For 10 crystals of the Cu3Au type, the lattice parameter a and density were computed with r2SCAN in the unnamed plane-wave code, and the results appear in the table. The average atomic mass came from the formula alone, not from the calculations.

```
crystal  a (Å)  mean atomic mass (u)  density (g/cm³)
EuSi3    4.167                    59              5.4
Ti3Pd    4.021                    63              6.4
Ti3Hg    4.117                    86              8.2
VRu3     3.775                    89             10.9
CaSn3    4.738                    99              6.2
Pd3Sn    4.002                   109             11.3
SrSn3    4.844                   111              6.5
In3Rh    4.291                   112              9.4
BaSn3    4.968                   123              6.7
NaPb3    4.894                   161              9.1
```

Where the mean atomic mass was higher, the lattice parameter a was usually larger too. Not every pair followed this tendency. VRu3 had the higher mean atomic mass (89 u against 59 u for EuSi3), yet its lattice parameter a was smaller: 3.775 Å against 4.167 Å. Pd3Sn and SrSn3 matched closely in mean atomic mass, with 109 u and 111 u, while their lattice parameters a of 4.002 Å and 4.844 Å were clearly apart. The 4 crystals that contain tin had a mean lattice parameter a of 4.638 Å, the rest one of 4.211 Å.